The data set covers 7 crystals that contain magnesium. Their band gap on the k-point mesh and maximum atomic spin moment are computed values, from r2SCAN calculations run in VASP 6.6.1. The calculations use structures previously relaxed with a different method, PBE+U. Gaps under 0.1 eV are given as zero. The mean atomic mass is not a calculated result. It follows directly from the chemical formula.

```
crystal	structure	gap on the k-point mesh (eV)	mean atomic mass (u)	max. spin moment of an atom (μB)
Mg2CrGaO5	P6_3/mmc	2.2	27.81	3.0
MgCrAgF6	P321	1.9	33.13	2.9
Ba4Mg3CoF16	Cm	1.8	41.05	2.8
Mg2V2CoO8	Cmce	1.1	25.96	2.7
Mg2GaNiO5	Ima2	0.0	28.56	1.0
MgNi4O6	Cmcm	0.0	32.28	1.4
Mg4Ni6SbO12	P1	0.0	33.18	1.9
```

At 3.0 μB, the maximum atomic spin moment of Mg2CrGaO5 is the largest in the table, whereas that of Mg2GaNiO5, at 1.0 μB, is the smallest. In most cases, the entries with a larger maximum atomic spin moment are also those with a larger band gap on the k-point mesh. Taking only the 3 crystals that contain nickel, the mean maximum atomic spin moment comes to 1.4 μB. The other crystals give a mean of 2.9 μB.